Calculations with r2SCAN in the unnamed code provide the Drude plasma energy, density and basal-plane product of resistivity and mean free path of 13 crystals of space group P4/mmm, which are set out in the table below.

```
crystal,Drude plasma energy (eV),density (g/cm³),basal-plane product of resistivity and mean free path (×10⁻¹⁶ Ω m²)
TaW,6.72,18.0,6.331
Ta3W,7.82,17.3,5.072
Ga2CuIr,4.81,12.1,20.569
Nb3W,8.24,11.1,4.961
NbRh,7.69,10.4,5.839
V3W,7.45,10.1,4.638
AlRu2Mo3,6.07,9.7,5.838
CoAuSn4,4.94,9.1,16.290
TiAg3,5.29,9.0,8.240
In2Ag,7.36,8.1,11.164
La2Y2O,3.94,6.0,10.776
Ti2AlMo,4.17,5.7,11.026
SrLiO2,3.66,4.0,7.410
```

Looking across the table, the density is mostly higher where the Drude plasma energy is higher, even if this does not hold for every pair of crystals. An exception can be seen in In2Ag compared with Ga2CuIr, since In2Ag has a higher Drude plasma energy (7.36 eV as opposed to 4.81 eV) but a lower density (8.1 g/cm³ as opposed to 12.1 g/cm³). The comparison of Nb3W with TaW gives a further exception. Here the higher Drude plasma energy belongs to Nb3W (8.24 eV, against 6.72 eV for TaW), while the density of Nb3W, at 11.1 g/cm³, is lower than the 18.0 g/cm³ found for TaW.